# Mean nearest-neighbour distance, density and net spin moment per atom of crystals that contain indium

I ran PBE calculations in VASP 6.6.1 for 9 crystals that contain indium. The table gives the resulting mean nearest-neighbour distance, density and net spin moment per atom for each of them.

| crystal | structure | mean nearest-neighbour distance (Å) | density (g/cm³) | net moment per atom (μB) |
|---|---|---|---|---|
| ScIn3Fe2S8 | R-3m | 2.4156 | 4.187 | 0.57 |
| InFeCo2 | P4/mmm | 2.5355 | 8.940 | 1.29 |
| VIn2CS | P-6m2 | 2.4534 | 5.524 | 0.15 |
| Mn2InBiO6 | R3 | 2.0614 | 7.280 | 0.80 |
| MnInNi2 | P4_2/mmc | 2.5795 | 8.467 | 1.12 |
| InFeBi2O6 | R3 | 2.1070 | 8.102 | 0.50 |
| KIn9Co2 | P6/mmm | 2.8212 | 6.758 | 0.00 |
| HfInFe2Sb | I4mm | 2.7017 | 9.231 | 0.00 |
| Eu3InO | Pm-3m | 2.7251 | 7.641 | 4.22 |

Among the 3 crystals that contain oxygen, the net spin moment per atom averages 1.84 μB. The remaining crystals average 0.52 μB. Sorting the table by net spin moment per atom does not bring the density values into any recognizable order.